# Single layers: ionisation energy, electron affinity and band gap

The table below holds calculated values of ionisation energy, electron affinity and band gap for 6 single layers. All of them come from HSE06@PBE runs in GPAW 26.7.0. Before these calculations, PBEsol relaxes the crystal structures.

| crystal | ionisation energy (eV) | electron affinity (eV) | band gap (eV) |
|---|---|---|---|
| SnSiO3 | 6.33 | 1.629 | 4.7 |
| GaIn2Te3 | 5.71 | 3.456 | 2.2 |
| SrBi2Te4 | 5.88 | 4.124 | 1.8 |
| HgPbBr4 | 7.29 | 4.386 | 2.9 |
| Bi4Te3S3 | 5.66 | 4.823 | 0.8 |
| HgGeBr6 | 7.56 | 5.079 | 2.5 |

The table shows a tendency for the ionisation energy to increase with the band gap. SnSiO3 breaks the pattern relative to HgGeBr6. Its band gap is larger (4.7 eV against 2.5 eV), and still its ionisation energy is lower (6.33 eV against 7.56 eV). Bi4Te3S3 shows the smallest band gap, 0.8 eV, and SnSiO3 the largest, 4.7 eV.